### Table: mean nearest-neighbour distance and density of states near the Fermi level of crystals of four elements

This table collects calculated mean nearest-neighbour distance and density of states near the Fermi level for 9 crystals of four elements. The calculations used PBE and were carried out in Quantum ESPRESSO. The column for mean atomic mass is derived from the formula of each crystal and involves no calculation.

| crystal | structure | mean nearest-neighbour distance (Å) | mean atomic mass (u) | DOS within 0.2 eV of the Fermi level (states/eV per atom) |
|---|---|---|---|---|
| KWN2F | P4/mmm | 2.18 | 54.0 | 0.32 |
| HfMoCN | P3m1 | 2.20 | 75.1 | 0.37 |
| Sc2MnFeO6 | R3 | 1.99 | 29.7 | 0.37 |
| VInAsN | P3m1 | 2.27 | 63.7 | 0.51 |
| HfTi3As3C | R3m | 2.47 | 69.9 | 0.54 |
| Ti4AlInO2 | P-6m2 | 2.32 | 45.7 | 0.66 |
| TaCoIrRu | Pmmm | 2.69 | 133.3 | 0.85 |
| LiY3Cd2Pd2 | R-3m | 2.91 | 88.9 | 0.86 |
| AlRu2BiO6 | R3 | 2.00 | 53.4 | 0.92 |

- Of the crystals in the table, LiY3Cd2Pd2 has the largest mean nearest-neighbour distance, at 2.91 Å, and Sc2MnFeO6 has the smallest mean nearest-neighbour distance, at 1.99 Å.
- Crystals with a larger mean nearest-neighbour distance tend to have a higher mean atomic mass as well, though not without exception.
- Ti4AlInO2 is an exception to this: its mean nearest-neighbour distance is larger than that of KWN2F (2.32 Å against 2.18 Å), yet its mean atomic mass is lower (45.7 u against 54.0 u).